The band gap, density, volume per atom and formation energy of 6 crystals that contain oxygen were calculated with VASP 6.6.1 at the LAK level and are collected in the table.

| crystal | structure | band gap (eV) | density (g/cm³) | volume per atom (Å³) | formation energy (eV/atom) |
|---|---|---|---|---|---|
| ScAl2InO6 | R3 | 4.29 | 5.1 | 10.180 | -3.08 |
| LaLuAl2O6 | Imm2 | 5.12 | 7.2 | 10.669 | -3.60 |
| HfO2 | fluorite | 4.48 | 10.7 | 10.873 | -3.85 |
| SiO2 | P6_422 | 6.03 | 2.4 | 13.591 | -3.06 |
| Ca2ZrSnO6 | Fm-3m | 4.40 | 4.7 | 13.654 | -2.96 |
| TlSbO3 | R-3 | 3.23 | 6.7 | 18.650 | -1.58 |

- TlSbO3 has the largest volume per atom in the table (18.650 Å³), and ScAl2InO6 the smallest volume per atom (10.180 Å³).
- Crystals with a higher formation energy tend to have a larger volume per atom as well.
- Compare ScAl2InO6 and HfO2: -3.08 eV/atom against -3.85 eV/atom for the formation energy, but 10.180 Å³ against 10.873 Å³ for the volume per atom, so the volume per atom of ScAl2InO6 is smaller despite its higher formation energy.